# On the elastic constant C11, shear modulus and density of crystals of space group Fm-3m

For 13 crystals of space group Fm-3m, the elastic constant C11, shear modulus and density were calculated with r2SCAN, using VASP. The results are collected in the following table.

```
crystal     C11 (GPa)  shear modulus (GPa)  density (g/cm³)
Li3Ge            48.1                 25.0              2.6
ZrVF6           224.4                 34.7              3.1
Rb2KScF6         91.6                 16.7              3.3
Rb2PbCl6         21.1                  7.3              3.6
Ca6AuSiN2       113.3                 39.1              3.7
Cs2AgBiBr6       41.8                  9.6              4.8
Cs2PtI6          15.6                  5.8              5.2
Ba2TiNbO6       320.8                107.1              6.3
Ba2MnMoO6       207.5                 67.9              6.3
Ba2NbAlO6       272.2                105.7              6.4
CaTa2O6         502.1                117.6              6.8
SrGe2PbO6       315.6                127.7              7.9
BaGe2PbO6       284.0                119.5              8.3
```

In most cases, a crystal with a higher shear modulus than another also had a higher density. One exception was ZrVF6: its shear modulus was higher than that of Cs2PtI6 (34.7 GPa against 5.8 GPa), yet its density, 3.1 g/cm³, was lower than the 5.2 g/cm³ of Cs2PtI6.